Calculated defect formation energy and density of states near the Fermi level of titanium vacancies

Below, the defect formation energy and density of states near the Fermi level are listed for 20 titanium vacancies. These values were obtained from calculations with PBEsol in VASP.

```
crystal    crystal structure                                       defect  defect formation energy (eV)  DOS within 0.4 eV of the Fermi level (states/eV per atom)
Ti5P4C                  R-3m   Ti vacancy (site 3 of 3), cell of 29 atoms                           4.4                                                       0.46
HfTi2CN2               P-3m1                 Ti vacancy, cell of 23 atoms                           5.4                                                       0.19
Ti5Si3              P6_3/mcm   Ti vacancy (8-fold site), cell of 31 atoms                           1.6                                                       0.73
Zr2Ti2CN3                R3m   Ti vacancy (next to 6 N), cell of 31 atoms                           4.1                                                       0.27
Ti4NbN5                 C2/m   Ti vacancy (site 1 of 2), cell of 29 atoms                           3.3                                                       0.37
Ti3NbCN3                 R3m   Ti vacancy (site 3 of 3), cell of 31 atoms                           4.2                                                       0.34
TiAl3                   C2/m                 Ti vacancy, cell of 23 atoms                           2.2                                                       0.62
Ti3CN2                  Immm   Ti vacancy (site 2 of 2), cell of 29 atoms                           5.2                                                       0.27
Ti2SiGe               P2_1/m   Ti vacancy (site 4 of 4), cell of 31 atoms                           2.6                                                       0.49
TiTaB4                P6/mmm                 Ti vacancy, cell of 23 atoms                           4.0                                                       0.16
ZrTi2                 P6/mmm                 Ti vacancy, cell of 35 atoms                           1.8                                                       1.19
Ti2CO                   R-3m                 Ti vacancy, cell of 27 atoms                           3.4                                                       0.34
Zr3TiN4                Pm-3m                 Ti vacancy, cell of 31 atoms                           2.6                                                       0.36
TiPdSi2               Pmc2_1                 Ti vacancy, cell of 31 atoms                           1.7                                                       0.47
Ti4Si3Ge                P2/m   Ti vacancy (site 1 of 2), cell of 31 atoms                           1.9                                                       0.63
Ti2Ga               P6_3/mmc  Ti vacancy (14-fold site), cell of 35 atoms                           1.7                                                       1.02
ZrTiN2                  C2/m   Ti vacancy (site 2 of 2), cell of 23 atoms                           3.4                                                       0.34
LiTi2S4               spinel                 Ti vacancy, cell of 27 atoms                           4.4                                                       0.14
TiNbRu2               P4/mmm                 Ti vacancy, cell of 31 atoms                           2.1                                                       0.58
TiIrO4                  Cmmm                 Ti vacancy, cell of 23 atoms                           9.6                                                       0.55
```

- The highest density of states near the Fermi level in the table is found for the Ti vacancy in ZrTi2 (1.19 states/eV per atom), and the lowest for the Ti vacancy in LiTi2S4 (0.14 states/eV per atom).
- A tendency can be seen for the defect formation energy to be lower where the density of states near the Fermi level is higher.
- Against this tendency, the Ti vacancy in TiIrO4 has a higher density of states near the Fermi level than the Ti vacancy in TiTaB4 (0.55 states/eV per atom against 0.16 states/eV per atom) and still a higher defect formation energy (9.6 eV against 4.0 eV).
- Likewise, the Ti vacancy in Ti5P4C does not follow the tendency when set beside the Ti vacancy in Ti2CO. At 0.46 states/eV per atom, its density of states near the Fermi level is higher than the 0.34 states/eV per atom of the Ti vacancy in Ti2CO, while its defect formation energy (4.4 eV) is higher than that of the Ti vacancy in Ti2CO (3.4 eV).
- A mean density of states near the Fermi level of 0.31 states/eV per atom is found for the 7 crystals that contain nitrogen, compared with 0.57 states/eV per atom for the rest.

Neutral defects were assumed throughout, with energies referred to exchange of atoms with the pure elements.